This table contains 10 crystals of space group Fm-3m. For each, the elastic constant C12, elastic constant C11 and density were calculated with PBE in GPAW 26.7.0.

```
crystal    C12 (GPa)  C11 (GPa)  density (g/cm³)
HfTiPb2O6        105     298.93             9.10
AlFe3            160     186.23             6.77
NaCd3             30      32.22             6.47
Ba2ZrTiO6         93     285.53             6.04
Li3Bi             24      39.21             5.01
Cs2ScInF6         21      50.07             4.23
Cs2KGaF6          19      62.45             4.21
Cs2ReCl6           7      14.90             3.75
Li3Sb             27      46.10             3.36
Li3In             22      33.32             3.07
```

Crystals with a higher elastic constant C12 tend to have a higher density. The tendency does not hold for Li3Sb compared with Cs2ScInF6. Although the elastic constant C12 of Li3Sb is higher, at 27 GPa against 21 GPa, its density of 3.36 g/cm³ is lower than the 4.23 g/cm³ of Cs2ScInF6. In the table, the density of HfTiPb2O6 (9.10 g/cm³) is the highest, and that of Li3In (3.07 g/cm³) the lowest. Some of these crystals exist only on paper. Calculations like these do not show which of them can be made.